## Calculated band gaps of crystals that contain selenium

Calculations with HSEsol, run in VASP, provide the band gaps of the 18 crystals that contain selenium below. The crystal structures come from an earlier relaxation with a different method, LDA. The mean atomic mass listed here derives from the formula and needs no calculation.

| crystal | band gap (eV) | mean atomic mass (u) |
|---|---|---|
| Hg2TeSe (P3m1) | 0.0 | 151.94 |
| HfHg2Se4 (I-4) | 1.8 | 127.94 |
| Ag2Se (Cmcm) | 1.2 | 98.24 |
| ZnAl2Se2S2 (Cmm2) | 3.0 | 48.77 |
| MgSnSeS (R3m) | 0.7 | 63.51 |
| TlBiTeSe (R3m) | 0.3 | 154.98 |
| Cd4PbSeS4 (I-4m2) | 1.8 | 86.41 |
| Zn4TeSe3 (Cm) | 2.0 | 78.25 |
| ZnHgSe2 (R3m) | 0.8 | 105.98 |
| Sc2ZnSe2S2 (Cmm2) | 2.8 | 53.91 |
| Pb4TeSe3 (Imm2) | 1.3 | 149.16 |
| Pb2TeSe (P4/mmm) | 0.2 | 155.24 |
| Mg6TeSe5 (R3) | 3.4 | 55.69 |
| Cd6TeSe5 (R3) | 1.5 | 99.74 |
| ZnIn2Se2S2 (Cmm2) | 2.0 | 73.87 |
| Hg6Te2SeS3 (P3m1) | 0.0 | 136.16 |
| Zr3TiSe8 (Pmm2) | 0.9 | 79.44 |
| Mg3SeS2 (P3m1) | 3.8 | 36.00 |

Crystals with a larger band gap tend to have a lower mean atomic mass, though not in every case. HfHg2Se4 runs against this trend. Its band gap is larger than that of MgSnSeS (1.8 eV against 0.7 eV), yet its mean atomic mass is higher (127.94 u against 63.51 u). The 3 crystals that contain magnesium have a mean band gap of 2.6 eV, the others a mean of 1.3 eV. Calculations of this kind do not show whether all of these crystals can be made. Some of them exist only on paper.